## Young's modulus and lattice parameter a for a set of crystals of space group P-43m that contain sulfur

Here you will find 9 crystals of space group P-43m that contain sulfur, each with its Young's modulus and lattice parameter a. None of these values are measured. They come from MACE-MPA-0 calculations run in MACE 0.3.16.

```
crystal,Young's modulus (GPa),a (Å)
Na3TaS4,7.0,6.894
Rb4SeS4,17.9,6.858
K4SeS4,19.0,6.591
TaAu3S4,21.4,5.877
Cu3BiS4,33.7,5.473
Cd4SeS3,37.9,6.016
NaLi4Ag3S4,41.9,6.081
Cu3SbS4,50.5,5.424
NbCu3S4,60.2,5.549
```

The Young's modulus and the lattice parameter a mostly move in opposite directions: a higher Young's modulus usually comes with a smaller lattice parameter a. NaLi4Ag3S4 and TaAu3S4 go against this tendency. NaLi4Ag3S4 has the higher Young's modulus of the two (41.9 GPa against 21.4 GPa), yet its lattice parameter a (6.081 Å) is larger than that of TaAu3S4 (5.877 Å). The 3 crystals that contain copper have a mean lattice parameter a of 5.482 Å. The others have a mean of 6.386 Å. The largest lattice parameter a here is that of Na3TaS4, 6.894 Å, and the smallest is that of Cu3SbS4, 5.424 Å.